This table contains 7 crystals of space group P4/nmm that contain bismuth. Their lattice parameter a, density of states near the Fermi level and density were not taken from experiment but calculated with PBE in the unnamed code.

| crystal | a (Å) | DOS within 0.2 eV of the Fermi level (states/eV per atom) | density (g/cm³) |
|---|---|---|---|
| LaMgBiSb | 4.57 | 0.5 | 7.0 |
| YMgBiSb | 4.48 | 0.5 | 6.8 |
| GaBi | 4.66 | 0.3 | 8.4 |
| LaAgBiSb | 4.53 | 0.3 | 8.6 |
| MgScBiSb | 4.42 | 0.6 | 6.5 |
| LaPdBiSb | 4.62 | 0.6 | 8.8 |
| CeMgBiSb | 4.54 | 1.9 | 7.2 |

The lattice parameter a and the density largely increase together: the higher the density, the larger the lattice parameter a in most cases. Against this tendency, the lattice parameter a of LaAgBiSb (4.53 Å) is smaller than that of LaMgBiSb (4.57 Å), even though the density of LaAgBiSb (8.6 g/cm³) is higher than that of LaMgBiSb (7.0 g/cm³). The 4 crystals that contain magnesium have a mean lattice parameter a of 4.50 Å, the remaining ones a mean of 4.60 Å. The largest lattice parameter a in the table is found for GaBi (4.66 Å), the smallest for MgScBiSb (4.42 Å).